**Data on crystals of space group Fm-3m: volume per atom, maximum zone-centre phonon frequency without LO shift and minimum optical phonon frequency**

Calculations with PET-OMat-S in UPET 0.3.1 provided the volume per atom, maximum zone-centre phonon frequency without LO shift and minimum optical phonon frequency for the 16 crystals of space group Fm-3m in the following table.

| crystal | volume per atom (Å³) | max. phonon at Γ, no LO shift (cm⁻¹) | min. optical phonon at Γ (cm⁻¹) |
|---|---|---|---|
| TaPb2BiO6 | 15.839 | 792.6 | -201.8 |
| HfTaF6 | 18.549 | 533.9 | 63.6 |
| AlNi3 | 11.299 | 322.1 | 185.8 |
| Rb2TiCl6 | 29.907 | 313.6 | 20.8 |
| MnFeNi6 | 11.151 | 298.3 | 131.7 |
| V3W | 14.093 | 276.7 | 181.6 |
| Cu7Ge | 12.277 | 235.2 | 94.0 |
| Cu3Ru | 12.532 | 218.1 | 161.0 |
| Na3P | 21.445 | 192.8 | 98.1 |
| CoW3 | 14.983 | 191.3 | 131.1 |
| NiW3 | 15.036 | 182.9 | 117.0 |
| Ca3In | 32.785 | 178.3 | 79.0 |
| Na2CuPbBr6 | 32.861 | 177.1 | -77.9 |
| Ca3Cd | 33.209 | 174.4 | 55.2 |
| CdAu3 | 18.669 | 121.3 | 71.6 |
| InAu6Sn | 19.363 | 120.9 | 23.9 |

For volume per atom, the extremes are Ca3Cd with 33.209 Å³ and MnFeNi6 with 11.151 Å³. Where the minimum optical phonon frequency is higher, the volume per atom is in most cases smaller. For Ca3In and TaPb2BiO6, the tendency is reversed. Although Ca3In has the higher minimum optical phonon frequency (79.0 cm⁻¹ against -201.8 cm⁻¹), its volume per atom of 32.785 Å³ is larger than that of TaPb2BiO6, 15.839 Å³.

Imaginary phonon frequencies appear in the table as negative values, and their presence means that the structure is not stable in this form.